The table lists bulk modulus, Young's modulus and formation energy for 17 crystals of space group P-43m that contain phosphorus. All values are calculated with PET-MAD-S 1.6 in UPET.

```json
[
  {"crystal": "B4PN3", "bulk modulus (GPa)": 271.36, "Young's modulus (GPa)": 588.59, "formation energy (eV/atom)": -0.61},
  {"crystal": "B4P3N", "bulk modulus (GPa)": 189.79, "Young's modulus (GPa)": 400.74, "formation energy (eV/atom)": -0.34},
  {"crystal": "Al4PN3", "bulk modulus (GPa)": 169.23, "Young's modulus (GPa)": 252.98, "formation energy (eV/atom)": -1.13},
  {"crystal": "InB3P4", "bulk modulus (GPa)": 130.07, "Young's modulus (GPa)": 191.51, "formation energy (eV/atom)": -0.02},
  {"crystal": "Ga3BP4", "bulk modulus (GPa)": 95.12, "Young's modulus (GPa)": 160.88, "formation energy (eV/atom)": -0.38},
  {"crystal": "Al3GaP4", "bulk modulus (GPa)": 79.59, "Young's modulus (GPa)": 119.64, "formation energy (eV/atom)": -0.68},
  {"crystal": "AlGa3P4", "bulk modulus (GPa)": 78.73, "Young's modulus (GPa)": 121.37, "formation energy (eV/atom)": -0.57},
  {"crystal": "In4P3N", "bulk modulus (GPa)": 78.11, "Young's modulus (GPa)": 78.89, "formation energy (eV/atom)": -0.21},
  {"crystal": "Al4AsP3", "bulk modulus (GPa)": 76.15, "Young's modulus (GPa)": 112.96, "formation energy (eV/atom)": -0.70},
  {"crystal": "Ga4AsP3", "bulk modulus (GPa)": 73.31, "Young's modulus (GPa)": 115.81, "formation energy (eV/atom)": -0.49},
  {"crystal": "Zn3As2P4", "bulk modulus (GPa)": 70.86, "Young's modulus (GPa)": 57.76, "formation energy (eV/atom)": 0.09},
  {"crystal": "Ga4SbP3", "bulk modulus (GPa)": 68.90, "Young's modulus (GPa)": 107.79, "formation energy (eV/atom)": -0.38},
  {"crystal": "In4SbP3", "bulk modulus (GPa)": 58.51, "Young's modulus (GPa)": 69.29, "formation energy (eV/atom)": -0.29},
  {"crystal": "In4As3P", "bulk modulus (GPa)": 57.60, "Young's modulus (GPa)": 66.17, "formation energy (eV/atom)": -0.38},
  {"crystal": "Y4P2S3", "bulk modulus (GPa)": 54.38, "Young's modulus (GPa)": 34.72, "formation energy (eV/atom)": -1.62},
  {"crystal": "Y4P2Se3", "bulk modulus (GPa)": 47.62, "Young's modulus (GPa)": 17.18, "formation energy (eV/atom)": -1.47},
  {"crystal": "Li4Zn4Sb3P", "bulk modulus (GPa)": 47.38, "Young's modulus (GPa)": 83.16, "formation energy (eV/atom)": -0.48}
]
```

Between formation energy and bulk modulus there is no clear trend in these data. Crystals that contain indium (4 of them) average -0.23 eV/atom in formation energy, against -0.67 eV/atom for the others.